Below are work function and maximum atomic spin moment of 9 films that contain oxygen. None of the values is measured. They were computed in CP2K 2026.2 with PBE. The geometries are PBEsol-relaxed.

<table>
<tr><th>crystal</th><th>crystal structure</th><th>film</th><th>work function (eV)</th><th>max. spin moment of an atom (μB)</th></tr>
<tr><td>SrFeCuO3(010)</td><td>Amm2</td><td>3.9 Å</td><td>3.86</td><td>3.29</td></tr>
<tr><td>Ti3SeO5(110)</td><td>–</td><td>10 Å, Se at the surface</td><td>5.43</td><td>0.38</td></tr>
<tr><td>TiRuO4(100)</td><td>Cmmm</td><td>6.5 Å</td><td>5.75</td><td>0.00</td></tr>
<tr><td>CrO2(100)</td><td>–</td><td>9 Å, O at the surface</td><td>6.11</td><td>2.47</td></tr>
<tr><td>Ti3SO5(110)</td><td>–</td><td>10 Å, S at the surface</td><td>5.75</td><td>0.32</td></tr>
<tr><td>VO2(001)</td><td>P4_2/mnm</td><td>4.2 Å</td><td>4.88</td><td>0.90</td></tr>
<tr><td>TaCrO4(010)</td><td>Cmmm</td><td>13.1 Å</td><td>5.22</td><td>2.98</td></tr>
<tr><td>TiOF(0001)</td><td>R-3m</td><td>5.8 Å</td><td>4.19</td><td>1.10</td></tr>
<tr><td>Mg5Mn2Zn3O10(001)</td><td>–</td><td>11 Å, Mn at the surface</td><td>1.78</td><td>4.79</td></tr>
</table>

The work function and the maximum atomic spin moment tend to move in opposite directions. Crystals with a larger work function mostly have a smaller maximum atomic spin moment. Compare CrO2(100) with Ti3SeO5(110). The work function of CrO2(100) is larger, at 6.11 eV against 5.43 eV. The maximum atomic spin moment of CrO2(100) is larger, at 2.47 μB against 0.38 μB. This breaks the trend. One more case is TaCrO4(010) against TiOF(0001). For work function, TaCrO4(010) has 5.22 eV and TiOF(0001) has 4.19 eV. For maximum atomic spin moment, TaCrO4(010) has 2.98 μB and TiOF(0001) has 1.10 μB. TaCrO4(010) thus combines the larger work function with the larger maximum atomic spin moment.